## How crystals of space group P-6m2 that contain phosphorus differ in density and lattice parameter a

For 7 crystals of space group P-6m2 that contain phosphorus, the density and lattice parameter a shown below come from calculations with LDA, run in the unnamed plane-wave code.

\begin{tabular}{lrr}
\hline
crystal & density (g/cm³) & a (Å) \\
\hline
AlB3P4 & 2.174 & 3.41 \\
B2PN & 2.336 & 2.89 \\
AlBPN & 2.456 & 3.14 \\
Sc2GaP3 & 4.000 & 3.64 \\
Y2GaP3 & 4.673 & 3.80 \\
Ti2GaP3 & 4.685 & 3.43 \\
Lu2GaP3 & 7.509 & 3.73 \\
\hline
\end{tabular}

As a rule, density and lattice parameter a rise together in this table. Not every pair fits. With a density of 2.336 g/cm³, B2PN is ahead of AlB3P4 at 2.174 g/cm³, but its lattice parameter a of 2.89 Å is smaller than the 3.41 Å of AlB3P4. Looking at lattice parameter a alone, Y2GaP3 leads with 3.80 Å, and B2PN trails with 2.89 Å.